Crystals of space group P3m1: volume per atom and density

The table below lists volume per atom and density for 12 crystals of space group P3m1, all calculated with rVV10 in the unnamed plane-wave code.

```
crystal,volume per atom (Å³),density (g/cm³)
Au8WSe6S,25.073,9.377
SiPb3C2,21.543,8.655
Pt2TeSeS2,21.814,8.384
GeSnPb3C3,22.187,7.942
Pt2SeS3,19.771,7.913
Bi2TeSe,33.605,7.715
HfSiSnC,18.355,7.629
TaMoTeSe3,23.349,7.603
WSnTeSeS2,23.594,6.724
Ga3InGeTe7,29.189,6.115
Ti4Te3Se3S2,24.275,4.990
TiSi3SnC3,13.662,4.358
```

- The volume per atom of Bi2TeSe is largest in the table at 33.605 Å³, while that of TiSi3SnC3 is smallest at 13.662 Å³.
- We see no clear connection between density and volume per atom for these crystals.
- For reference: density equals mean atomic mass over volume per atom. Taking u and Å³ and multiplying by 1.6605 gives the result in g/cm³.
- The 3 crystals that contain silicon have a mean volume per atom of 17.853 Å³. For the others the mean is 24.762 Å³.